For 14 germanium-doped crystals, the table reports change in volume per atom and distance to the site's neighbours. All entries come from SevenNet-0 calculations run in SevenNet.

```
crystal	crystal structure	defect	change in volume (%)	mean distance to neighbours (Å)
BaSnO3	cubic perovskite	Ge-doped, cell of 40 atoms	-1.818	1.9921
Sc2InN3	P-3m1	Ge-doped, +3% biaxial strain in the (0001) plane, cell of 24 atoms	-0.865	2.2887
NiAsSe	P2_13	Ge-doped, cell of 24 atoms	-0.127	2.4621
GaIn5As5P	P3m1	Ge-doped, cell of 36 atoms	0.176	2.6125
Ta2NbAl12W	Pmmm	Ge-doped, cell of 32 atoms	0.252	2.8043
Ga2SbP	R3m	Ge-doped, cell of 32 atoms	0.368	2.5772
AlGaInBSb4	Cm	Ge-doped, cell of 32 atoms	0.392	2.7858
Hf3Si2	P4/mbm	Ge-doped, cell of 30 atoms	0.413	2.7789
SiC	wurtzite	Ge-doped, cell of 48 atoms	0.650	1.9687
AlInAsP	P3m1	Ge-doped, cell of 36 atoms	0.719	2.5429
YRu2Si2	I4/mmm	Ge-doped, cell of 25 atoms	0.799	2.4754
AlIn2P3	P3m1	Ge-doped, cell of 24 atoms	1.156	2.5557
GaAlN2	Pmc2_1	Ge-doped, cell of 32 atoms	1.238	1.9149
ScBSe3	I-4m2	Ge-doped, −1.5% biaxial strain in the (001) plane, cell of 25 atoms	2.344	2.5826
```

Among all entries, Ge-doped Ta2NbAl12W shows the largest distance to the site's neighbours (2.8043 Å) and Ge-doped GaAlN2 the smallest (1.9149 Å). Here, distance to the site's neighbours and change in volume per atom show no consistent connection. Similar distance to the site's neighbours need not mean similar change in volume per atom: Ge-doped Ga2SbP (2.5772 Å, 0.368 %) and Ge-doped ScBSe3 (2.5826 Å, 2.344 %) show this.